**Crystals that contain lead: effective hole mass, effective electron mass and minimum direct gap**

Calculations with GLLB-SC in GPAW 26.7.0 were carried out for 13 crystals that contain lead. The table lists the resulting effective hole mass, effective electron mass and minimum direct gap. Structural relaxation had been done separately, with PBE.

```json
[
  {"crystal": "PbCl2 (rutile)", "hole mass (mₑ)": 1.260, "electron mass (mₑ)": 0.7, "minimum direct gap (eV)": 5.34},
  {"crystal": "PbZrO3 (Amm2)", "hole mass (mₑ)": 0.734, "electron mass (mₑ)": 0.4, "minimum direct gap (eV)": 5.05},
  {"crystal": "CaTi2PbO6 (P4mm)", "hole mass (mₑ)": 0.936, "electron mass (mₑ)": 1.2, "minimum direct gap (eV)": 4.63},
  {"crystal": "TiSnPb2O6 (R3m)", "hole mass (mₑ)": 0.980, "electron mass (mₑ)": 0.5, "minimum direct gap (eV)": 4.22},
  {"crystal": "ZnPbS2 (R3m)", "hole mass (mₑ)": 0.714, "electron mass (mₑ)": 0.6, "minimum direct gap (eV)": 2.83},
  {"crystal": "MgZnPbS3 (Imm2)", "hole mass (mₑ)": 0.367, "electron mass (mₑ)": 0.4, "minimum direct gap (eV)": 2.53},
  {"crystal": "ZnPbSeS (P3m1)", "hole mass (mₑ)": 0.839, "electron mass (mₑ)": 0.9, "minimum direct gap (eV)": 2.21},
  {"crystal": "MgPb2SeS2 (Imm2)", "hole mass (mₑ)": 0.365, "electron mass (mₑ)": 0.3, "minimum direct gap (eV)": 1.97},
  {"crystal": "CaPbS2 (P4/mmm)", "hole mass (mₑ)": 0.152, "electron mass (mₑ)": 0.2, "minimum direct gap (eV)": 1.43},
  {"crystal": "Si9Pb (I-4)", "hole mass (mₑ)": 0.224, "electron mass (mₑ)": 0.3, "minimum direct gap (eV)": 1.42},
  {"crystal": "Pb2TeS (Pm)", "hole mass (mₑ)": 0.197, "electron mass (mₑ)": 0.8, "minimum direct gap (eV)": 1.23},
  {"crystal": "Zn2Hg3PbS6 (P3m1)", "hole mass (mₑ)": 0.417, "electron mass (mₑ)": 0.2, "minimum direct gap (eV)": 1.10},
  {"crystal": "SiGePb2C4 (P3m1)", "hole mass (mₑ)": 0.139, "electron mass (mₑ)": 0.1, "minimum direct gap (eV)": 0.46}
]
```

A larger effective hole mass mostly went together with a larger minimum direct gap. Zn2Hg3PbS6 and CaPbS2 went against this trend. Zn2Hg3PbS6 had the larger effective hole mass of the two (0.417 mₑ against 0.152 mₑ), yet its minimum direct gap was smaller: 1.10 eV against 1.43 eV. Of all entries, PbCl2 had the largest minimum direct gap (5.34 eV) and SiGePb2C4 the smallest (0.46 eV). No conclusion was drawn on whether all listed crystals could be made, since calculations of this kind did not address that, and some were hypothetical.